### Table of effective hole mass, band gap and effective electron mass for crystals that contain tantalum

Values of effective hole mass, band gap and effective electron mass for 8 crystals that contain tantalum are given below. They were computed with VASP using r2SCAN+rVV10. Crystal structures were relaxed with PBEsol before these calculations. Mean atomic masses are obtained from the formulas and are independent of the calculations.

```
crystal                hole mass (mₑ)  band gap (eV)  mean atomic mass (u)  electron mass (mₑ)
ScTaGe2O6 (Pmm2)                 0.64           1.85                    47               0.439
LuTaO4 (I4_1/amd)                1.48           4.85                    70               0.578
TaNbTl6Se8 (P-43m)               0.69           2.15                   133               1.162
Y3TaO7 (C222_1)                  1.89           4.00                    51               1.183
Lu3TaO7 (C222_1)                 1.77           3.74                    74               1.343
Sc3TaO7 (C222_1)                 1.94           3.88                    39               1.539
YTaO4 (I4_1/a)                   1.99           4.83                    56               1.866
Lu2TaNbSi4O16 (P-4m2)            2.41           3.27                    41               2.027
```

A larger effective hole mass mostly goes with a larger effective electron mass. One exception: effective hole mass is 1.48 mₑ for LuTaO4 and 0.69 mₑ for TaNbTl6Se8, while effective electron mass is 0.578 mₑ for LuTaO4 and 1.162 mₑ for TaNbTl6Se8, so the effective electron mass of LuTaO4 is smaller despite its larger effective hole mass.